### The change in volume per atom and distance to the site's neighbours of point defects in crystals that contain copper

Calculations with MACE-MPA-0, carried out in MACE 0.3.16, provide the change in volume per atom and distance to the site's neighbours of the 7 point defects in crystals that contain copper listed in the table below.

```
crystal	crystal structure	defect	change in volume (%)	mean distance to neighbours (Å)
CuSn2Sb3	Cc	Bi-doped, cell of 36 atoms	0.85	3.0266
Al3Cu5	C2/m	Zn-doped, cell of 24 atoms	0.75	2.6624
Al2Cu	I4/mcm	12.5% Ti	2.96	2.6371
Zn2Cu5	R-3m	25% Mn	-0.39	2.6170
TiAlCu2	Heusler	V-doped, cell of 32 atoms	-0.55	2.6015
ZnCu	CsCl type	25% Li	-0.60	2.5614
CuS	P6_3/mmc	P-doped, cell of 36 atoms	-0.07	2.2064
```

In most cases, a larger distance to the site's neighbours is accompanied by a larger change in volume per atom. The tendency does not hold for V-doped TiAlCu2 and P-doped CuS. The distance to the site's neighbours is 2.6015 Å for V-doped TiAlCu2 and 2.2064 Å for P-doped CuS, but the change in volume per atom of V-doped TiAlCu2, -0.55 %, is smaller than the -0.07 % of P-doped CuS. With values of 2.6624 Å and 2.6371 Å, Zn-doped Al3Cu5 and Al2Cu with 12.5% Ti are nearly alike in distance to the site's neighbours, whereas their change in volume per atom of 0.75 % and 2.96 % sets them clearly apart. The mean change in volume per atom is 1.05 % for the 3 crystals that contain aluminium and -0.05 % for those that do not.